### Table of work function and surface energy, films with (10-10) faces that contain tellurium

The table below lists work function and surface energy for 11 films with (10-10) faces that contain tellurium. All values were calculated with PBEsol in VASP.

```
crystal          crystal structure    film  work function (eV)  surface energy (J/m²)
ZrTe(10-10)              NiAs type  12.8 Å               3.732                    1.0
RhTe2(10-10)             CdI2 type  16.9 Å               4.640                    0.8
CoTe(10-10)              NiAs type  10.0 Å               4.622                    0.7
ScInTe2(10-10)                R-3m  10.8 Å               3.765                    0.7
MnCrTe2(10-10)               P-3m1   3.5 Å               4.415                    0.6
PdTe2(10-10)             CdI2 type  14.0 Å               4.809                    0.6
PtTeSe(10-10)                P-3m1   6.8 Å               4.981                    0.5
PtTe(10-10)              NiAs type  18.3 Å               4.705                    0.5
HgTe(10-10)                 P3_221   9.1 Å               4.469                    0.4
In2BiTe3(10-10)              P-3m1   7.7 Å               4.169                    0.4
TlMo3Te3(10-10)             P6_3/m   8.2 Å               3.693                    0.1
```

The work function ranges from 3.693 eV for TlMo3Te3(10-10) to 4.981 eV for PtTeSe(10-10). The surface energy does not follow the work function in any clear way in this set. The work function of ZrTe(10-10) is 3.732 eV, close to the 3.693 eV of TlMo3Te3(10-10). The surface energy is not close: 1.0 J/m² for ZrTe(10-10), 0.1 J/m² for TlMo3Te3(10-10).